Computed change in volume per atom and distance to the site's neighbours for a set of point defects in crystals that contain germanium

The following table holds results for 16 point defects in crystals that contain germanium, namely their change in volume per atom and distance to the site's neighbours. These were computed with PBE in the unnamed plane-wave code.

```
crystal      crystal structure                      defect  change in volume (%)  mean distance to neighbours (Å)
Si3GeO8                   C2/m                     12.5% F                 8.121                           1.9903
Si3Ge2SnN8                  Pm  Bi-doped, cell of 28 atoms                 6.485                           2.1759
Co3PtSi3Ge                  R3                    8.33% Ga                 2.615                           2.7113
YNbBe2SiGe                P3m1                    11.1% Sb                 1.252                           2.3277
Si3Ge2                    C2/m  Sb-doped, cell of 40 atoms                 0.982                           2.6359
Li2GeO3                 Cmc2_1   N-doped, cell of 36 atoms                 0.841                           1.9897
Si4GeSnC2                   Pm  As-doped, cell of 32 atoms                 0.598                           2.1918
Si5Ge2SnC4                P3m1                       5% Ga                 0.554                           2.1404
GeSn                  wurtzite  As-doped, cell of 48 atoms                 0.435                           2.7459
SiGe                     P-6m2   P-doped, cell of 36 atoms                 0.044                           2.4133
Si8GeC7                     Pm                     3.12% P                -0.149                           1.8680
PdPtSiGe                P2_1/m                    12.5% Cu                -0.390                           2.7271
Ge3PbTe2SeS                 Pm  As-doped, cell of 32 atoms                -0.516                           2.9156
Si2Ge                       Cm                     6.25% P                -0.730                           2.3990
Si4GeC3                  P-43m   B-doped, cell of 64 atoms                -1.205                           1.8654
Ge15Sn                      Cm   B-doped, cell of 32 atoms                -3.465                           2.1685
```

Knowing the distance to the site's neighbours of a crystal in this set says little about its change in volume per atom. Although Bi-doped Si3Ge2SnN8 and B-doped Ge15Sn are close in distance to the site's neighbours (2.1759 Å and 2.1685 Å), their change in volume per atom is clearly not the same, at 6.485 % for Bi-doped Si3Ge2SnN8 and -3.465 % for B-doped Ge15Sn. Looking at the change in volume per atom column, Si3GeO8 with 12.5% F comes out on top with 8.121 % and B-doped Ge15Sn at the bottom with -3.465 %.